We run VASP with LDA on 10 films with (110) faces and report their calculated band gap, ionisation energy and electron affinity in the table. A relaxation with r2SCAN precedes these calculations and fixes the structures.

\begin{tabular}{lrrrrr}
\hline
crystal & crystal structure & film & band gap (eV) & ionisation energy (eV) & electron affinity (eV) \\
\hline
GaAs(110) & zinc blende & 10.0 Å & 0.70 & 5.12 & 4.4 \\
KCl(110) & CsCl type & 7.9 Å & 4.06 & 5.75 & 1.7 \\
SiO2(110) & rutile & 8.9 Å & 3.59 & 8.03 & 4.4 \\
SrF2(110) & fluorite & 16.3 Å & 5.63 & 6.78 & 1.2 \\
Cs3AlF6(110) & Fm-3m & 13.0 Å & 4.98 & 6.72 & 1.7 \\
ReMoTe2S2(110) & Imm2 & 10.0 Å & 0.18 & 4.83 & 4.7 \\
BAs(110) & zinc blende & 8.4 Å & 0.37 & 5.44 & 5.1 \\
SiGe(110) & zinc blende & 11.7 Å, H-capped & 0.89 & 4.56 & 3.7 \\
ScAlN2(110) & P4/mmm & 15.0 Å & 1.01 & 3.93 & 2.9 \\
ZnS(110) & zinc blende & 3.9 Å & 2.75 & 6.31 & 3.6 \\
\hline
\end{tabular}

Of all entries, BAs(110) has the largest electron affinity, at 5.1 eV, and SrF2(110) has the smallest, at 1.2 eV. A larger electron affinity tends to go with a smaller band gap in this set. SiO2(110) and ScAlN2(110) run against this tendency: SiO2(110) has the larger electron affinity of the two (4.4 eV against 2.9 eV), yet its band gap, 3.59 eV, is larger than that of ScAlN2(110), 1.01 eV.